## Density and mean nearest-neighbour distance in crystals of space group P3m1

This table covers 10 crystals of space group P3m1. Its columns give the density and mean nearest-neighbour distance. The numbers come from r2SCAN calculations run in VASP. The mean atomic mass was not computed by the program. It is simply worked out from the formula.

| crystal | density (g/cm³) | mean nearest-neighbour distance (Å) | mean atomic mass (u) |
|---|---|---|---|
| Ti3TaAl2C2 | 5.99 | 2.31 | 50.32 |
| AlGa7Sb4As4 | 5.22 | 2.51 | 81.36 |
| VRuCN | 7.94 | 2.05 | 44.51 |
| Ge3Sn2C7 | 5.82 | 1.81 | 44.95 |
| GePb5C4 | 9.12 | 2.35 | 115.67 |
| V3W4N7 | 12.23 | 2.13 | 70.45 |
| In5Ni2Ag2Bi | 8.75 | 2.77 | 111.62 |
| V4GeSnC4 | 5.45 | 2.03 | 44.32 |
| BeCd3TeSe3 | 5.40 | 2.52 | 88.84 |
| Ti3V3Al2C4 | 4.69 | 2.18 | 33.20 |

Now compare the mean nearest-neighbour distance with the mean atomic mass. Crystals with a larger mean nearest-neighbour distance mostly have a higher mean atomic mass as well. This is a tendency, not a strict rule. Not every crystal follows this trend. Compare Ti3V3Al2C4 with Ge3Sn2C7. Ti3V3Al2C4 has the larger mean nearest-neighbour distance of the two, 2.18 Å against 1.81 Å. Yet its mean atomic mass is lower, 33.20 u against 44.95 u. The mean nearest-neighbour distance is largest for In5Ni2Ag2Bi. Its value is 2.77 Å. The mean nearest-neighbour distance is smallest for Ge3Sn2C7. Its value is 1.81 Å.